### On the maximum shift of a host atom and gap between filled and empty levels of oxygen interstitials in crystals that contain oxygen

The table lists the maximum shift of a host atom and gap between filled and empty levels of 16 oxygen interstitials in crystals that contain oxygen, calculated with PBE in Quantum ESPRESSO 7.5.

| crystal | crystal structure | defect | max. shift of a host atom (Å) | gap between filled and empty levels (eV) |
|---|---|---|---|---|
| NaHO | P2_1/m | O interstitial, cell of 25 atoms | 0.300 | 0.279 |
| AlGaCu2O4 | P2/m | O interstitial, cell of 33 atoms | 0.310 | 0.293 |
| MnGeO3 | R3c | O interstitial, cell of 41 atoms | 0.583 | 0.000 |
| BaSnO3 | cubic perovskite | O interstitial, cell of 41 atoms | 0.593 | 0.862 |
| Li16Nb2N8O | R-3 | O interstitial, cell of 28 atoms | 0.602 | 2.889 |
| BaO2 | I4/mmm | O interstitial, cell of 25 atoms | 0.631 | 2.682 |
| Bi2SeO2 | I4/mmm | O interstitial, cell of 26 atoms | 0.636 | 0.380 |
| TiSiO4 | Cmmm | O interstitial, cell of 25 atoms | 0.697 | 1.584 |
| Al2GaInO6 | P-3m1 | O interstitial, cell of 31 atoms | 0.711 | 2.543 |
| AlInO3 | R32 | O interstitial, cell of 41 atoms | 0.728 | 2.202 |
| BaTiO3 | Amm2 | O interstitial, cell of 31 atoms | 0.734 | 2.309 |
| Al2O3 | R-3c | O interstitial, cell of 41 atoms | 0.735 | 4.712 |
| ZrHfSi2O8 | I-4m2 | O interstitial, cell of 37 atoms | 0.746 | 3.859 |
| Si2GeO6 | C2 | O interstitial, cell of 37 atoms | 0.832 | 3.804 |
| Hf2SiGeO8 | I-4 | O interstitial, cell of 25 atoms | 0.858 | 4.416 |
| Ga4GeO8 | C2/m | O interstitial, cell of 27 atoms | 0.931 | 1.455 |

As a tendency, crystals with a larger maximum shift of a host atom also showed a larger gap between filled and empty levels. The O interstitial in Ga4GeO8 and the O interstitial in Li16Nb2N8O went against this. The O interstitial in Ga4GeO8 had the larger maximum shift of a host atom, 0.931 Å against 0.602 Å, but its gap between filled and empty levels, 1.455 eV, was smaller than the 2.889 eV of the O interstitial in Li16Nb2N8O. Another pair that did not follow the tendency was the O interstitial in AlInO3 and the O interstitial in BaO2. The O interstitial in AlInO3 had the larger maximum shift of a host atom (0.728 Å versus 0.631 Å), but its gap between filled and empty levels was smaller, at 2.202 eV against 2.682 eV. Although the O interstitial in BaSnO3 and the O interstitial in Li16Nb2N8O were nearly equal in maximum shift of a host atom (0.593 Å, 0.602 Å), the gap between filled and empty levels was 0.862 eV for the O interstitial in BaSnO3 and 2.889 eV for the O interstitial in Li16Nb2N8O. For the crystals that contain silicon, 4 in all, the mean gap between filled and empty levels came to 3.416 eV. The others averaged 1.717 eV. Of all entries, the gap between filled and empty levels was largest for the O interstitial in Al2O3 (4.712 eV) and smallest for the O interstitial in MnGeO3 (0.000 eV).